Calculated net spin moment per atom and density of states near the Fermi level of films that contain titanium

Runs with PBEsol in the unnamed code give the net spin moment per atom and density of states near the Fermi level of 17 films that contain titanium shown below.

| crystal | crystal structure | film | net moment per atom (μB) | DOS within 0.2 eV of the Fermi level (states/eV per atom) |
|---|---|---|---|---|
| TiCrO4(100) | Pmn2_1 | 7.3 Å | 0.33 | 0.148 |
| Ti2CrN3(001) | Immm | 13.1 Å | 0.35 | 0.382 |
| Ti3Cr2N5(100) | C2/m | 12.8 Å | 0.31 | 0.402 |
| Ti2VO5(001) | – | 10 Å, V at the surface | 0.32 | 0.484 |
| Ti2Nb2SeO7(100) | – | 13 Å, Se at the surface | 0.04 | 0.497 |
| Ti2Nb2SO7(100) | – | 13 Å, S at the surface | 0.04 | 0.501 |
| Ti2Cr2Sb3P(10-10) | – | 14 Å, P at the surface | 0.58 | 0.632 |
| Ti3V10Mo2C10(11-20) | – | 7 Å, Mo at the surface | 0.08 | 0.713 |
| Ti2VSi2Ge(010) | – | 9 Å, V at the surface | 0.23 | 0.779 |
| Ti8Mn4C3O3(110) | – | 7 Å, Mn at the surface | 0.61 | 0.793 |
| TiMnSb2(11-20) | – | 8 Å, Ti at the surface | 0.92 | 0.837 |
| Ti3Mn3Sn2(0001) | – | 8 Å, Ti at the surface | 0.46 | 0.944 |
| Ti2Al3Co3(11-20) | R3m | 5.5 Å | 0.57 | 0.973 |
| TiAu(110) | – | 7 Å, Au at the surface | 0.42 | 1.079 |
| TiCo3(111) | Cu3Au type | 6.1 Å | 0.75 | 1.111 |
| Ti3Au2Pt(110) | – | 7 Å, Pt at the surface | 0.20 | 1.166 |
| Ti2V7(111) | – | 8 Å, Ti at the surface | 0.17 | 1.521 |

The table shows no consistent connection between net spin moment per atom and density of states near the Fermi level. The 3 crystals that contain manganese have a mean net spin moment per atom of 0.66 μB, the rest 0.31 μB.